### Table of band gap and ionisation energy for films that contain gallium

Each of the 11 films that contain gallium in the table was calculated with PBE+D3 in SIESTA, and the columns give the band gap and ionisation energy that came out. The crystal structures were relaxed beforehand with PBEsol, a different method from the one used for these values.

| crystal | crystal structure | film | band gap (eV) | ionisation energy (eV) |
|---|---|---|---|---|
| GaAlN2(100) | Pmn2_1 | 9.4 Å | 2.5 | 5.78 |
| GaInP2(11-20) | P3m1 | 4.0 Å | 1.9 | 5.56 |
| GaIn3P4(11-20) | R3m | 4.1 Å | 1.9 | 5.30 |
| AlGaInN3(001) | P2_1 | 14.7 Å | 1.7 | 6.03 |
| Ga5AsP4(11-20) | R3m | 7.8 Å | 1.2 | 5.19 |
| GaIn2As2P(010) | Imm2 | 4.2 Å | 1.1 | 4.85 |
| Al3Ga2SbAs4(11-20) | R3m | 8.2 Å | 0.9 | 4.93 |
| Al2GaInSb4(010) | Cm | 8.8 Å | 0.7 | 4.57 |
| AlGaInSb3(100) | Imm2 | 8.9 Å | 0.7 | 4.46 |
| GaIn2As3(11-20) | P3m1 | 6.3 Å | 0.4 | 4.88 |
| Al3Ga2As3P2(100) | Imm2 | 5.9 Å | 0.2 | 5.12 |

The ionisation energy spans the range from 4.46 eV for AlGaInSb3(100) to 6.03 eV for AlGaInN3(001). If you compare two crystals from the table, the one with the larger band gap usually also has the higher ionisation energy. The tendency does not hold for GaIn2As2P(010) and Al3Ga2As3P2(100). The band gap of GaIn2As2P(010) is larger, 1.1 eV compared with 0.2 eV, but its ionisation energy, 4.85 eV, is lower than that of Al3Ga2As3P2(100), 5.12 eV. For the 3 crystals that contain antimony, the ionisation energy averages 4.65 eV, compared with 5.34 eV for all the others.